Calculated data: distance to the site's neighbours and change in volume per atom of 16 point defects in crystals that contain germanium. Method: PBEsol. Program: GPAW.

```
crystal,crystal structure,defect,mean distance to neighbours (Å),change in volume (%)
Ge5SnTe4Se2,Cm,20% C,2.83,-4.8
Si3Ge,Pm,"P-doped, cell of 24 atoms",2.36,-1.5
Ge4Te2SeS,Pm,"As-doped, cell of 32 atoms",2.73,-1.3
Ge7Sn,P3m1,"As-doped, cell of 32 atoms",2.52,-0.8
TaGe2,P6_222,16.7% Zn,2.77,-0.5
Si7Ge,P-42m,"P-doped, −2.25% biaxial strain in the (001) plane, cell of 32 atoms",2.32,-0.4
Si4Ge3Sn,Pmm2,"6.25% P, +4.5% biaxial strain in the (010) plane",2.51,-0.3
PdPtGe,Pm,16.7% Zn,2.75,-0.1
Hf2Ge,I4/mcm,6.25% Zr,3.19,0.2
Si2GeSn,P-4m2,"12.5% Mg, +2% biaxial strain in the (001) plane",2.59,0.7
WSiGe,P4/nmm,"As-doped, cell of 24 atoms",2.67,0.9
Ge3Sn,P-6m2,12.5% Bi,2.78,1.3
ZrHfTiGeO8,Pm,12.5% N,2.07,1.6
Si3Ge7,R3m,"In-doped, cell of 30 atoms",2.57,1.7
MoGe2,Pnma,6.25% Sb,2.84,1.8
Ge3N4,Fd-3m,"S-doped, cell of 28 atoms",2.32,4.8
```

Sorting by distance to the site's neighbours does not put the change in volume per atom in any clear order. For Ge5SnTe4Se2 with 20% C and MoGe2 with 6.25% Sb, the distance to the site's neighbours is close (2.83 Å, 2.84 Å). The change in volume per atom is -4.8 % for Ge5SnTe4Se2 with 20% C and 1.8 % for MoGe2 with 6.25% Sb. For change in volume per atom, the top value is 4.8 %, for S-doped Ge3N4. The bottom value is -4.8 %, for Ge5SnTe4Se2 with 20% C.